I ran PBE calculations in the unnamed plane-wave code on 7 crystals that contain boron, and the table below collects their minimum direct gap, volume per atom and effective electron mass.

| crystal | minimum direct gap (eV) | volume per atom (Å³) | electron mass (mₑ) |
|---|---|---|---|
| CaSnB2O6 (R-3) | 4.046 | 11.391 | 0.706 |
| YInB2N4 (Cm) | 0.706 | 12.843 | 0.443 |
| LaGaB2O6 (R3) | 3.664 | 12.039 | 0.661 |
| Al3BN4 (Cmc2_1) | 3.890 | 9.348 | 0.573 |
| GaBP2 (P3m1) | 0.950 | 16.040 | 0.322 |
| Ba3BAsO3 (P6_3/mmc) | 1.782 | 23.404 | 0.891 |
| GaIn2BN4 (Pm) | 0.464 | 12.360 | 0.100 |

The minimum direct gap and the effective electron mass tend to rise together in this table. I note an exception in Al3BN4 and Ba3BAsO3. The minimum direct gap is 3.890 eV for Al3BN4 and 1.782 eV for Ba3BAsO3, and the effective electron mass is 0.573 mₑ and 0.891 mₑ, so the effective electron mass of Al3BN4 is smaller. The largest effective electron mass in the table belongs to Ba3BAsO3, at 0.891 mₑ, and the smallest to GaIn2BN4, at 0.100 mₑ. The 3 crystals that contain oxygen have a mean effective electron mass of 0.753 mₑ. The others average 0.359 mₑ.